# Calculated minimum direct gaps for crystals of space group R-3

For 11 crystals of space group R-3, minimum direct gaps were calculated with r2SCAN using Quantum ESPRESSO 7.5 and are tabulated below. All calculations used structures relaxed earlier with PBEsol. Mean atomic masses follow from the formulas, not from the calculations.

| crystal | minimum direct gap (eV) | mean atomic mass (u) |
|---|---|---|
| MgSiO3 | 6.93 | 20 |
| Li8HfO6 | 6.08 | 22 |
| MgTiO3 | 4.22 | 24 |
| LiNbF6 | 6.04 | 27 |
| LiNbO3 | 4.44 | 30 |
| TiZnO3 | 3.67 | 32 |
| NaNbO3 | 4.62 | 33 |
| LiNbCl6 | 2.57 | 39 |
| CdPtH6 | 2.77 | 39 |
| HfZnO3 | 4.84 | 58 |
| HfAg2MoO6 | 1.29 | 59 |

Crystals with a larger minimum direct gap mostly have a lower mean atomic mass. HfZnO3 is an exception: its minimum direct gap is larger than that of TiZnO3 (4.84 eV against 3.67 eV), yet its mean atomic mass is higher (58 u against 32 u). NaNbO3 and MgTiO3 also depart from the tendency: the minimum direct gap of NaNbO3 is larger (4.62 eV against 4.22 eV), but its mean atomic mass is higher (33 u against 24 u). The minimum direct gap is largest for MgSiO3 (6.93 eV) and smallest for HfAg2MoO6 (1.29 eV).